## Computed surface energy, density of states near the Fermi level, net spin moment per atom and work function for films with (001) faces

Listed are 8 films with (001) faces with their surface energy, density of states near the Fermi level, net spin moment per atom and work function, each calculated with PBEsol in the unnamed code.

| crystal | crystal structure | film | surface energy (J/m²) | DOS within 0.2 eV of the Fermi level (states/eV per atom) | net moment per atom (μB) | work function (eV) |
|---|---|---|---|---|---|---|
| FeCo2(001) | Cmcm | 10.2 Å | 2.409 | 1.1 | 1.91 | 5.120 |
| Co(001) | fcc | 8.7 Å | 2.962 | 1.2 | 1.71 | 4.801 |
| Co3B(001) | Pnma | 10.9 Å | 3.058 | 1.1 | 0.87 | 5.038 |
| CrCoSi2(001) | P2_1 | 4.5 Å | 2.502 | 0.7 | 0.72 | 4.137 |
| AlCo2Cu(001) | C2/c | 4.1 Å | 1.829 | 1.1 | 0.64 | 4.813 |
| LaMnSi2(001) | Cmcm | 8.0 Å | 1.572 | 0.6 | 0.54 | 3.681 |
| HfVO4(001) | P2_1/c | 10.2 Å | 1.089 | 0.4 | 0.17 | 4.234 |
| CuWO4(001) | P2/c | 7.5 Å | 0.920 | 0.2 | 0.15 | 7.433 |

As a tendency, crystals whose net spin moment per atom is larger also have a higher density of states near the Fermi level. An exception is FeCo2(001): its net spin moment per atom is larger than that of Co(001) (1.91 μB against 1.71 μB), yet its density of states near the Fermi level is lower (1.1 states/eV per atom against 1.2 states/eV per atom).

The density of states near the Fermi level ranges from 0.2 states/eV per atom for CuWO4(001) to 1.2 states/eV per atom for Co(001). A mean density of states near the Fermi level of 1.0 states/eV per atom holds for the 5 crystals that contain cobalt, and one of 0.4 states/eV per atom for the others.